### Basal-plane Drude plasma energy, c-axis product of resistivity and mean free path and lattice parameter a for a set of crystals of space group P4/mmm that contain indium

This table holds 17 crystals of space group P4/mmm that contain indium. Each row gives the basal-plane Drude plasma energy, c-axis product of resistivity and mean free path and lattice parameter a, calculated with r2SCAN in the unnamed plane-wave code.

| crystal | basal-plane Drude plasma energy (eV) | c-axis product of resistivity and mean free path (×10⁻¹⁶ Ω m²) | a (Å) |
|---|---|---|---|
| InAuSn2 | 8.8 | 9.05 | 4.69 |
| In2Rh | 6.7 | 20.67 | 4.59 |
| In2Cu | 8.0 | 8.36 | 4.49 |
| In2Co | 5.6 | 18.84 | 4.45 |
| In4NiAg | 7.3 | 12.80 | 4.44 |
| In4NiPd | 7.6 | 11.06 | 4.42 |
| InAu2Pd | 7.1 | 9.94 | 4.08 |
| InNi2Au | 3.2 | 17.30 | 4.00 |
| InNi2Cu | 3.9 | 10.70 | 3.82 |
| InNiCu2 | 7.1 | 8.68 | 3.70 |
| Nb3In | 4.2 | 21.25 | 3.44 |
| Ti2InW | 3.9 | 14.43 | 3.29 |
| Ti3In | 4.3 | 23.88 | 3.27 |
| In5Ag | 9.6 | 8.84 | 3.27 |
| In2Pd | 6.8 | 10.00 | 3.20 |
| In2Ir | 4.9 | 15.30 | 3.12 |
| Zr2TiIn | 4.4 | 16.33 | 3.08 |

Ti3In has the largest c-axis product of resistivity and mean free path in the table, at 23.88 ×10⁻¹⁶ Ω m². In2Cu has the smallest, at 8.36 ×10⁻¹⁶ Ω m². The basal-plane Drude plasma energy and the c-axis product of resistivity and mean free path tend to move in opposite directions. A higher basal-plane Drude plasma energy usually goes with a smaller c-axis product of resistivity and mean free path. An exception is In2Rh against InNi2Cu. Its basal-plane Drude plasma energy is higher (6.7 eV against 3.9 eV), yet its c-axis product of resistivity and mean free path is larger (20.67 ×10⁻¹⁶ Ω m² against 10.70 ×10⁻¹⁶ Ω m²). The 3 crystals that contain copper have a mean c-axis product of resistivity and mean free path of 9.25 ×10⁻¹⁶ Ω m². The others have a mean of 14.98 ×10⁻¹⁶ Ω m². In2Rh and In2Pd match closely in basal-plane Drude plasma energy, at 6.7 eV and 6.8 eV. In c-axis product of resistivity and mean free path they differ clearly, with 20.67 ×10⁻¹⁶ Ω m² and 10.00 ×10⁻¹⁶ Ω m².